### Mean nearest-neighbour distance and surface energy computed for films that contain barium

Calculations with MACE-MPA-0 in MACE give the mean nearest-neighbour distance and surface energy of the 18 films that contain barium shown in the table.

| crystal | crystal structure | film | mean nearest-neighbour distance (Å) | surface energy (J/m²) |
|---|---|---|---|---|
| BaTe(110) | rock salt | 4.9 Å | 3.345 | 0.4 |
| BaSe(110) | rock salt | 11.6 Å | 3.247 | 0.6 |
| Ba2PCl(11-20) | R-3m | 6.9 Å | 3.101 | 0.6 |
| ThBaTe4(110) | C2/m | 17.1 Å | 3.098 | 0.4 |
| Ba3Al2Si2(100) | Immm | 6.4 Å | 2.911 | 0.7 |
| BaLi2Si(100) | Pmmn | 9.3 Å | 2.776 | 0.5 |
| BaAl2Si2(010) | Pnma | 4.3 Å | 2.609 | 0.8 |
| BaTiNi2Sb2(11-20) | R3m | 8.5 Å | 2.547 | 0.9 |
| BaAg2SnS4(001) | I222 | 8.3 Å | 2.544 | 0.2 |
| Ba2RuO4(001) | I4/mmm | 20.4 Å | 2.248 | 0.3 |
| Ba2CuO3(001) | Immm | 13.0 Å | 2.212 | 0.4 |
| Ba2YTaO6(110) | Fm-3m | 8.9 Å | 2.168 | 1.3 |
| BaSrZrHfO6(100) | I-4 | 8.8 Å | 2.151 | 1.1 |
| BaZrO2(11-20) | R3m | 7.5 Å | 2.150 | 0.0 |
| BaSrHf2O6(100) | I-42m | 8.8 Å | 2.145 | 1.2 |
| BaAu2PbO4(010) | C2/m | 9.5 Å | 2.105 | 0.3 |
| BaSrHfTiO6(100) | I-4 | 11.4 Å | 2.080 | 1.0 |
| BaTeO3(001) | P2_1/m | 13.5 Å | 2.074 | 0.2 |

The surface energy ranges from 0.0 J/m² for BaZrO2(11-20) to 1.3 J/m² for Ba2YTaO6(110). Within this set, the mean nearest-neighbour distance does not follow the surface energy in any clear way.